Calculated minimum direct gaps for 11 crystals of four elements. Method WC, program GPAW 26.7.0. Relaxation was done separately, with PBEsol. The mean atomic mass needs no calculation and is given from the formula.

```
crystal             mean atomic mass (u)  minimum direct gap (eV)
Mg2TiGeO6 (R3)                        27                    3.324
ZrTi2GeO8 (Cmm2)                      32                    1.454
ZrSi2SnO8 (Pm)                        33                    3.344
ZrTiGe2O6 (P4/mmm)                    38                    1.437
ZrGe2SnO6 (I4mm)                      45                    2.501
Cs2NaGaF6 (Fm-3m)                     47                    6.131
Al2GaIn2P5 (Cm)                       51                    1.606
HfZn2SnO6 (R3)                        52                    2.580
LaCd2SbO6 (R-3)                       58                    1.969
Ba2ZnWO6 (Fm-3m)                      62                    3.117
AlGaCu2Se4 (I-4)                      67                    0.493
```

The largest minimum direct gap belongs to Cs2NaGaF6 (6.131 eV) and the smallest to AlGaCu2Se4 (0.493 eV). The table gives no clear link between minimum direct gap and mean atomic mass.